### Crystals that contain gallium: band gap, density and volume per atom

VASP calculations with BLYP give the band gap, density and volume per atom of the 9 crystals that contain gallium listed here. The column of mean atomic mass follows directly from each formula.

```
crystal      structure  band gap (eV)  mean atomic mass (u)  density (g/cm³)  volume per atom (Å³)
GaP           wurtzite           1.05                  50.3            3.803                 21.98
LiGaC     half-Heusler           1.28                  29.6            4.560                 10.76
AlGaO3              Cc           2.96                  28.9            3.533                 13.60
Ga4SbAs3         P-43m           0.00                  78.2            4.816                 26.96
Al2GaN3          P-3m1           2.43                  27.6            5.037                  9.10
GaAlN2            P3m1           2.60                  31.2            4.492                 11.52
GaAs       zinc blende           0.00                  72.3            4.750                 25.28
Ca3Ga            Fm-3m           0.00                  47.5            2.513                 31.38
Al3GaO6             R3           4.40                  24.7            4.413                  9.28
```

Averaged over the 4 crystals that contain aluminium, the band gap is 3.10 eV. The remaining crystals average 0.47 eV. Crystals with a larger band gap mostly have a lower mean atomic mass. Counter to this, the mean atomic mass of GaP (50.3 u) is higher than that of Ca3Ga (47.5 u), although GaP has the larger band gap (1.05 eV against 0.00 eV).